Calculations with PBE, run in VASP, supply the density of states near the Fermi level and mean nearest-neighbour distance of the 10 sheets that contain tin in the table.

| crystal | DOS within 0.2 eV of the Fermi level (states/eV per atom) | mean nearest-neighbour distance (Å) |
|---|---|---|
| MoSnTe2Se2 | 0.41 | 2.6534 |
| NbSnTe4 | 0.35 | 2.8428 |
| MoSnSe4 | 0.35 | 2.5940 |
| VSn3S8 | 0.33 | 2.4895 |
| Zr2HfSnTe8 | 0.33 | 2.9036 |
| TiSnTe2Se2 | 0.33 | 2.6668 |
| ZrSnTe2Se2 | 0.28 | 2.7896 |
| TiSn2Se5S | 0.23 | 2.6136 |
| TiSnSe2S2 | 0.22 | 2.5440 |
| Zr2Sn2Te3Se5 | 0.20 | 2.7442 |

The density of states near the Fermi level and the mean nearest-neighbour distance show no clear relation in this table. At the top of the range in mean nearest-neighbour distance stands Zr2HfSnTe8 with 2.9036 Å. At the bottom stands VSn3S8 with 2.4895 Å.